The following table holds results for 12 crystals of space group P2/c, namely their net spin moment per atom and volume per atom. These were computed with PBEsol in VASP. The mean atomic mass follows from the formula of each crystal, so it is known before any calculation is run.

```
crystal     net moment per atom (μB)  volume per atom (Å³)  mean atomic mass (u)
Co4PdPt2Ir                      1.06                 12.85                   116
DyTaO4                          0.83                 12.20                    68
GdTaO4                          1.17                 12.46                    67
NdTaO4                          0.50                 12.93                    65
Fe3Co3Ni2                       1.70                 10.69                    58
FeCo                            2.12                 10.86                    57
NiWO4                           0.33                 10.43                    51
FeWO4                           0.67                 10.81                    51
MnWO4                           0.83                 11.22                    50
NbFeO4                          0.83                 10.80                    35
FeNiB2                          0.08                  7.75                    34
NaMnO2                          0.00                 10.63                    27
```

As a general tendency, the mean atomic mass and the volume per atom rise together: crystals whose mean atomic mass is higher usually have a larger volume per atom. One exception is Fe3Co3Ni2 compared with MnWO4: its mean atomic mass is higher, 58 u against 50 u, but its volume per atom of 10.69 Å³ is smaller than the 11.22 Å³ of MnWO4. The largest volume per atom in the table belongs to NdTaO4 (12.93 Å³), and the smallest to FeNiB2 (7.75 Å³).